## Computed band gap and density of selected crystals of space group P3m1 that contain selenium

Calculations were carried out with VASP at the PBE level for 8 crystals of space group P3m1 that contain selenium. The band gap and density obtained are listed below. It is known that PBE usually underestimates band gaps relative to measurement. With PBE, volumes are generally obtained slightly too large, and densities correspondingly slightly too low.

| crystal | band gap (eV) | density (g/cm³) |
|---|---|---|
| InAuTeSe | 0.00 | 6.785 |
| CoNiSeS | 0.00 | 6.758 |
| Cd3HgTe2Se2 | 0.00 | 5.957 |
| Mg2Pb4SeS5 | 1.32 | 4.865 |
| MgCd3Se4 | 0.86 | 4.832 |
| Zn8TeSe3S4 | 0.17 | 4.676 |
| BaZnSe2 | 0.54 | 4.291 |
| Zn8SeS7 | 1.50 | 4.163 |

Crystals with a larger band gap tend to have a lower density. Not every pair fits. For Mg2Pb4SeS5 the band gap is 1.32 eV and the density is 4.865 g/cm³. For Zn8TeSe3S4 they are 0.17 eV and 4.676 g/cm³. The density of Mg2Pb4SeS5 is higher, although its band gap is larger. The 3 crystals that contain zinc have a mean density of 4.377 g/cm³, while the mean for the others is 5.839 g/cm³.